# Table of distance to the site's neighbours, density of states near the Fermi level and change in volume per atom, point defects in crystals that contain zirconium

Below, 14 point defects in crystals that contain zirconium with their distance to the site's neighbours, density of states near the Fermi level and change in volume per atom, each value calculated at the PBEsol level in VASP.

| crystal | crystal structure | defect | mean distance to neighbours (Å) | DOS within 0.4 eV of the Fermi level (states/eV per atom) | change in volume (%) |
|---|---|---|---|---|---|
| ZrTiN2 | P3m1 | 16.7% C | 2.15 | 0.339 | 1.152 |
| Zr2NbN3 | P-3m1 | C-doped, cell of 24 atoms | 2.27 | 0.346 | 0.648 |
| Zr10Sn7 | P-31m | Pb-doped, cell of 34 atoms | 2.83 | 0.664 | 0.332 |
| ZrTi2C | P6_3/mmc | 12.5% P | 2.29 | 0.889 | 2.405 |
| ZrZnNi4 | F-43m | Sc-doped, cell of 24 atoms | 2.80 | 0.674 | −0.274 |
| Zr2InC | P6_3/mmc | 25% Al | 3.18 | 0.354 | −1.313 |
| Zr2Al4C5 | R-3m | 25% Sn | 2.19 | 0.108 | 5.175 |
| Zr2Rh | I4/mcm | Pd-doped, cell of 24 atoms | 2.80 | 1.238 | 0.162 |
| ZrTiCN | R3m | 12.5% B | 2.21 | 0.285 | 1.016 |
| Zr2CN | Pm | 25% Cl | 2.56 | 0.347 | 4.970 |
| ZrRuP | Pnma | 12.5% As | 2.65 | 0.553 | 1.039 |
| ZrNi2 | cubic Laves | 25% Ti | 2.84 | 1.094 | −2.599 |
| Zr3Hf2NbN6 | P2/m | O-doped, cell of 24 atoms | 2.32 | 0.327 | 0.090 |
| Zr5HfN6 | C2/m | 8.33% C | 2.27 | 0.310 | 0.704 |

In most cases, the crystal with the higher density of states near the Fermi level also has the larger distance to the site's neighbours. ZrTi2C with 12.5% P and Zr2InC with 25% Al do not fit the tendency. The density of states near the Fermi level of ZrTi2C with 12.5% P is higher (0.889 states/eV per atom against 0.354 states/eV per atom), while its distance to the site's neighbours is smaller (2.29 Å against 3.18 Å).